The table below gives the density and volume per atom of 7 elemental crystals, all calculated with PBE in DFTK 0.8.2.

```
crystal  structure  density (g/cm³)  volume per atom (Å³)
W              bcc             18.9                 16.16
Rh             fcc             12.1                 14.11
Ag             fcc             10.0                 17.93
Nb             bcc              8.5                 18.20
Sb             bcc              7.4                 27.50
Ge         diamond              4.9                 24.46
Y              hcp              4.5                 33.01
```

The density ranges from 4.5 g/cm³ for Y to 18.9 g/cm³ for W. On the whole, the density is lower where the volume per atom is larger. The tendency does not hold for W and Rh. With a volume per atom of 16.16 Å³, W exceeds Rh (14.11 Å³), while its density of 18.9 g/cm³ is higher than the 12.1 g/cm³ of Rh. Density equals mean atomic mass divided by volume per atom. For W the mean atomic mass is 183.8 u, against 102.9 u for Rh, and this is enough to make W the denser crystal even though its volume per atom is larger.